**Maximum shift of a host atom and defect formation energy for a set of point defects in crystals that contain titanium**

For 10 point defects in crystals that contain titanium, maximum shift of a host atom and defect formation energy were calculated with the unnamed code at the PBEsol level, and the results are collected below.

| crystal | crystal structure | defect | max. shift of a host atom (Å) | defect formation energy (eV) |
|---|---|---|---|---|
| HfTiPb2O6 | Pmm2 | Pb interstitial, cell of 31 atoms | 1.0 | 6.51 |
| KLaTi2O6 | Amm2 | O vacancy (site 2 of 3), cell of 39 atoms | 0.2 | 4.79 |
| Hf2Ti3CN4 | R-3m | Hf-on-Ti antisite (site 1 of 2), cell of 40 atoms | 0.1 | 0.01 |
| HfTi2NbN4 | C2/m | N vacancy (next to 2 Hf, 1 Nb and 3 Ti), cell of 31 atoms | 0.1 | 2.84 |
| TiTaW | Imma | Ti vacancy, cell of 35 atoms | 0.3 | 2.70 |
| Ti3Al2Mo | P-3m1 | Al vacancy, cell of 53 atoms | 0.3 | 2.65 |
| La2Ti2O7 | Cmc2_1 | O vacancy (site 1 of 7), cell of 43 atoms | 0.7 | 5.39 |
| ZrHfTi2O8 | Cm | O vacancy (site 1 of 8), cell of 35 atoms | 0.2 | 5.36 |
| TiNbCN | C2/m | N-on-C antisite, cell of 32 atoms | 0.0 | -1.48 |
| Ti3WSi8 | Amm2 | Ti vacancy (site 2 of 2), cell of 35 atoms | 0.2 | 2.05 |

Among these crystals, the Pb interstitial in HfTiPb2O6 has the largest maximum shift of a host atom (1.0 Å) and the N-on-C antisite in TiNbCN the smallest (0.0 Å). As a rule, a higher defect formation energy goes along with a larger maximum shift of a host atom in this table. Against this trend, the O vacancy in KLaTi2O6 has a higher defect formation energy than the Al vacancy in Ti3Al2Mo (4.79 eV and 2.65 eV), but its maximum shift of a host atom of 0.2 Å is smaller than the 0.3 Å of the Al vacancy in Ti3Al2Mo. The N vacancy in HfTi2NbN4 and the Ti vacancy in Ti3WSi8 also go against the tendency. Although the defect formation energy of the N vacancy in HfTi2NbN4 is higher (2.84 eV against 2.05 eV), its maximum shift of a host atom of 0.1 Å is smaller than the 0.2 Å found for the Ti vacancy in Ti3WSi8. Of the crystals listed, 4 contain oxygen. Their mean maximum shift of a host atom is 0.5 Å, while the remaining ones average 0.2 Å. Although the O vacancy in La2Ti2O7 and the O vacancy in ZrHfTi2O8 have nearly the same defect formation energy (5.39 eV and 5.36 eV), their maximum shifts of a host atom differ clearly, at 0.7 Å and 0.2 Å. Defect energies are given for neutral defects, with atoms exchanged with the pure elements.